Films with (0001) faces: maximum atomic spin moment and work function

Listed below are 13 films with (0001) faces together with their maximum atomic spin moment and work function, each obtained from a PBEsol calculation in GPAW 26.7.0.

| crystal | crystal structure | film | max. spin moment of an atom (μB) | work function (eV) |
|---|---|---|---|---|
| Ti9InSn2(0001) | – | 7 Å, Sn at the surface | 0.57 | 4.30 |
| Co3W(0001) | P6_3/mmc | 8.1 Å | 0.61 | 5.26 |
| Co3Mo(0001) | P6_3/mmc | 8.1 Å | 0.63 | 5.19 |
| Ni(0001) | hcp | 6.0 Å | 0.75 | 5.26 |
| Ce2O3(0001) | P-3m1 | 11.9 Å | 0.84 | 2.65 |
| VSi2(0001) | P6_422 | 8.4 Å | 0.91 | 4.20 |
| Fe3Mo(0001) | P6_3/mmc | 8.1 Å | 1.37 | 5.21 |
| VAlO3(0001) | R-3 | 9.1 Å | 1.73 | 3.46 |
| Co(0001) | hcp | 15.8 Å | 1.73 | 5.16 |
| Co2Pd(0001) | – | 12 Å, Pd at the surface | 1.78 | 5.15 |
| LiFe6Ge4(0001) | R-3m | 19.1 Å | 1.93 | 4.90 |
| MnFe2(0001) | P-3m1 | 4.8 Å | 2.64 | 4.34 |
| FeRh(0001) | – | 9 Å, Fe at the surface | 2.73 | 4.61 |

Within this set, knowing the maximum atomic spin moment of a crystal says little about its work function. Splitting the table, the 4 entries that contain cobalt average 5.19 eV in work function, compared with 4.33 eV for the others.